**Overview of densities of states near the Fermi level in crystals that contain tantalum**

The table lists the densities of states near the Fermi level of 12 crystals that contain tantalum, calculated with WC in GPAW. These calculations start from structures relaxed with another method, PBE. Mean atomic masses are taken from the formulas, while all other values are calculated.

```
crystal             DOS within 0.2 eV of the Fermi level (states/eV per atom)  mean atomic mass (u)
TaNiSi4 (R-3m)                                                           0.47                 58.66
Sc2TaSbN4 (P-6m2)                                                        0.21                 56.08
Sc2TaBiN4 (P-6m2)                                                        0.27                 66.98
Ta6SnPb (Pm-3)                                                           1.14                176.45
TiTa2C3 (Immm)                                                           0.31                 74.30
Sr2Ta2GaIr4 (C2/m)                                                       0.51                152.86
HfTa2Si6 (C222)                                                          0.22                 78.77
ZrTa2C3 (P-3m1)                                                          0.30                 81.53
Ta2Nb3P5 (Amm2)                                                          0.20                 79.55
Ba2TaBiO6 (P4/mmm)                                                       0.09                 76.06
Sr2HfTaO6 (P4/mmm)                                                       0.23                 63.07
Ti2TaVSi4 (Pmm2)                                                         0.61                 55.00
```

In this table, density of states near the Fermi level and mean atomic mass show no clear relation. The highest density of states near the Fermi level in the table belongs to Ta6SnPb (1.14 states/eV per atom), the lowest to Ba2TaBiO6 (0.09 states/eV per atom).